This table lists ionisation energy and band gap for 10 films with (110) faces, all calculated with LDA in CP2K. All structures had already been relaxed with r2SCAN before these calculations.

| crystal | crystal structure | film | ionisation energy (eV) | band gap (eV) |
|---|---|---|---|---|
| SiGe(110) | Imm2 | 10.3 Å, H-capped | 4.3 | 0.764 |
| YScInN3(110) | I4mm | 9.4 Å | 4.1 | 0.836 |
| CuInS2(110) | I-42d | 5.8 Å | 5.4 | 0.914 |
| ScAlN2(110) | P4/mmm | 10.7 Å | 3.9 | 1.193 |
| ZnO(110) | zinc blende | 6.4 Å | 6.3 | 1.345 |
| BSbO4(110) | I4_1/amd | 4.4 Å | 8.2 | 1.434 |
| Ga2InP3(110) | Cmc2_1 | 7.7 Å | 5.7 | 1.738 |
| AlN(110) | zinc blende | 13.9 Å | 5.8 | 2.650 |
| ZrO2(110) | I4_1/amd | 5.7 Å | 7.0 | 3.783 |
| Cs3AlF6(110) | Fm-3m | 6.5 Å | 6.3 | 4.708 |

There's a general trend here: the larger the band gap, the higher the ionisation energy, more or less. Cs3AlF6(110) and BSbO4(110) don't follow the trend. The band gap of Cs3AlF6(110) is 4.708 eV, that of BSbO4(110) 1.434 eV, yet Cs3AlF6(110) has the lower ionisation energy: 6.3 eV against 8.2 eV. Take the 3 crystals that contain oxygen: mean ionisation energy 7.2 eV. The others: mean ionisation energy 5.1 eV.